# Table: volume per atom and density for crystals that contain rhodium

The table lists volume per atom and density for 18 crystals that contain rhodium, calculated with SevenNet-0 in SevenNet. The calculations do not produce the mean atomic mass. The formula determines it.

```
crystal       structure  mean atomic mass (u)  volume per atom (Å³)  density (g/cm³)
KInRh      half-Heusler                    86                 26.52              5.4
RhSb3              Im-3                   117                 25.77              7.5
HfRhSb     half-Heusler                   134                 21.82             10.2
LiLuRhSb          F-43m                   102                 17.83              9.5
LiSc2Rh         Heusler                    50                 17.78              4.7
AlCuRh             Pmmm                    64                 16.11              6.6
ZrRh3        Cu3Au type                   100                 15.73             10.6
TiRh             P4/mmm                    75                 15.05              8.3
BaSrRhO4           I4mm                    56                 15.05              6.2
TaRhIr2          P4/mmm                   167                 15.05             18.4
RhIr2Mo            P3m1                   146                 14.79             16.4
TaCu2Rh          P4/mmm                   103                 14.03             12.2
Al2RhRu          P4/mmm                    64                 13.58              7.9
LiRh2As         Heusler                    72                 13.11              9.1
Al5Co2Rh3          C2/m                    56                 12.92              7.2
CaRh2O4          spinel                    44                 12.90              5.7
CoNi2Rh3            R32                    81                 12.75             10.5
NiCuRh             P3m1                    75                 12.64              9.9
```

The density is highest for TaRhIr2, at 18.4 g/cm³, and lowest for LiSc2Rh, at 4.7 g/cm³. Sorting by density roughly sorts by mean atomic mass too: the higher the density, the higher the mean atomic mass, on the whole. Compare Al2RhRu with KInRh: the density of Al2RhRu is higher at 7.9 g/cm³ (against 5.4 g/cm³), but its mean atomic mass of 64 u is lower than the 86 u of KInRh. A larger volume per atom makes KInRh the less dense of the two. It amounts to 26.52 Å³, compared with 13.58 Å³ for Al2RhRu. This more than offsets the heavier atoms, since density is mean atomic mass over volume per atom. Compare also CoNi2Rh3 with RhSb3: the higher density belongs to CoNi2Rh3 at 10.5 g/cm³, against 7.5 g/cm³ for RhSb3, yet CoNi2Rh3 has the lower mean atomic mass, 81 u against 117 u. The volume per atom explains why RhSb3 is less dense than CoNi2Rh3 despite its heavier atoms. It reaches 25.77 Å³ for RhSb3 and only 12.75 Å³ for CoNi2Rh3. Density is mean atomic mass divided by this volume, so the volume difference decides the result.